Selected point defects in crystals that contain oxygen and their calculated maximum shift of a host atom, gap between filled and empty levels, outward shift of the neighbours and defect formation energy

The following table presents the maximum shift of a host atom, gap between filled and empty levels, outward shift of the neighbours and defect formation energy of 10 point defects in crystals that contain oxygen, as calculated with rev-vdW-DF2 using VASP.

| crystal | crystal structure | defect | max. shift of a host atom (Å) | gap between filled and empty levels (eV) | mean outward shift of neighbours (Å) | defect formation energy (eV) |
|---|---|---|---|---|---|---|
| WMoO6 | Pm | Mo vacancy, cell of 31 atoms | 1.5 | 0.7 | -0.30 | 10.846 |
| BiBrO | P4/nmm | Bi vacancy, cell of 23 atoms | 0.2 | 0.0 | 0.23 | 6.765 |
| MgSnO2 | Pm | O vacancy (site 5 of 6), cell of 23 atoms | 0.5 | 0.0 | 0.00 | 5.258 |
| ZnCdH4O4 | P2/m | O vacancy (1-fold site), cell of 29 atoms | 1.1 | 2.6 | -0.94 | 3.364 |
| As3H5O10 | P-1 | H vacancy (site 1 of 3), cell of 35 atoms | 0.3 | 0.2 | 0.09 | 3.137 |
| AlHO2 | Cmc2_1 | H vacancy, cell of 31 atoms | 0.2 | 0.0 | 0.08 | 2.994 |
| Mg3H4O5 | P-3m1 | H vacancy (site 1 of 2), cell of 47 atoms | 0.4 | 0.0 | 0.07 | 2.689 |
| NiSnCl2O2 | Pmm2 | Cl vacancy (next to 2 Ni), cell of 23 atoms | 0.2 | 0.1 | 0.00 | 2.097 |
| MgSn3O4 | I4mm | Sn-on-Mg antisite, cell of 32 atoms | 0.1 | 1.2 | -0.02 | 1.927 |
| Zn3GeO4 | R3m | Zn vacancy (3-fold site), cell of 31 atoms | 1.7 | 0.6 | 0.06 | 0.768 |

In general, the outward shift of the neighbours tends to be smaller where the gap between filled and empty levels is larger. A counterexample is provided by the H vacancy in As3H5O10 and the O vacancy in MgSnO2. With a gap between filled and empty levels of 0.2 eV, the H vacancy in As3H5O10 exceeds the 0.0 eV of the O vacancy in MgSnO2 in this respect, yet its outward shift of the neighbours is larger: 0.09 Å, as opposed to 0.00 Å for the O vacancy in MgSnO2. All defects considered are neutral, with energies given relative to the pure elements as the source and sink of atoms.